## Films that contain sulfur: mean nearest-neighbour distance, ionisation energy and band gap

The values below are calculated, not measured. They give the mean nearest-neighbour distance, ionisation energy and band gap of 10 films that contain sulfur, from PBEsol runs in VASP.

| crystal | crystal structure | film | mean nearest-neighbour distance (Å) | ionisation energy (eV) | band gap (eV) |
|---|---|---|---|---|---|
| CuAgS(010) | Cmcm | 10.1 Å | 2.2555 | 4.86 | 0.318 |
| Li2Ga2SeS3(11-20) | – | 8 Å, Se at the surface | 2.2619 | 6.00 | 1.935 |
| Cd5Te4S(11-20) | R3m | 6.8 Å | 2.6851 | 5.37 | 1.491 |
| Sn2SeS(11-20) | R-3m | 4.1 Å | 2.6522 | 4.86 | 1.233 |
| HgPbS2(11-20) | R3m | 8.2 Å | 2.5326 | 5.28 | 1.391 |
| Zn4SeS3(11-20) | P3m1 | 3.8 Å | 2.2560 | 6.10 | 2.932 |
| Zr3S2O4(001) | – | 8 Å, S at the surface | 2.1391 | 6.68 | 1.458 |
| ZnCd2SeS2(100) | I-4m2 | 6.1 Å | 2.4193 | 5.61 | 1.543 |
| Be3Te2S(110) | – | 12 Å, S at the surface | 2.2565 | 5.09 | 1.483 |
| KCSN(010) | – | 13 Å, S at the surface | 1.7131 | 5.96 | 4.070 |

The band gap and the ionisation energy tend to rise together. A larger band gap usually comes with a higher ionisation energy. Among the departures from this tendency is ZnCd2SeS2(100). Its band gap of 1.543 eV exceeds the 1.458 eV of Zr3S2O4(001), whereas its ionisation energy (5.61 eV) is lower than the 6.68 eV found for Zr3S2O4(001).

The band gap is largest for KCSN(010) (4.070 eV) and smallest for CuAgS(010) (0.318 eV). The band gap is almost equal for Zr3S2O4(001) (1.458 eV) and Be3Te2S(110) (1.483 eV). The ionisation energy is not: 6.68 eV for Zr3S2O4(001), 5.09 eV for Be3Te2S(110).